**Computed density and formation energy for crystals that contain selenium**

For 11 crystals that contain selenium, the table gives the density and formation energy as PET-OMAD-S calculations in UPET 0.3.1 yield them. The formula alone determines the mean atomic mass, so this column is not a calculated result.

```
crystal             mean atomic mass (u)  density (g/cm³)  formation energy (eV/atom)
Mg4Te2SeS (Amm2)                    57.9             3.38                      -1.038
Zn5HgSe2S4 (Cm)                     67.8             5.33                      -0.668
Cd8SeS7 (P3m1)                      75.2             4.96                      -0.622
AlAgSiTeSe3 (P1)                    75.4             4.95                      -0.421
Pd4Se5S3 (R3)                       76.4             6.89                      -0.289
Zn8Te4Se3S (I-4m2)                  81.4             5.47                      -0.525
Ge5Sn2Se7 (C2/m)                    82.4             5.98                      -0.289
Cu2HgSnTeSeS2 (Cm)                  89.6             6.30                      -0.238
ZnCd5Se6 (P-3m1)                    91.8             7.04                      -0.455
PdSe (wurtzite)                     92.7             7.15                      -0.080
HgPbSeS (P3m1)                     129.7             6.80                      -0.249
```

At the top of the range in formation energy stands PdSe with -0.080 eV/atom. At the bottom stands Mg4Te2SeS with -1.038 eV/atom. As a rule, the crystals with the higher mean atomic mass also show the higher formation energy. One exception involves ZnCd5Se6 and Pd4Se5S3. Although ZnCd5Se6 has the higher mean atomic mass, with 91.8 u against 76.4 u, its formation energy of -0.455 eV/atom is lower than that of Pd4Se5S3, -0.289 eV/atom.

The calculations say nothing about whether each of these crystals can be made, and some remain purely on paper.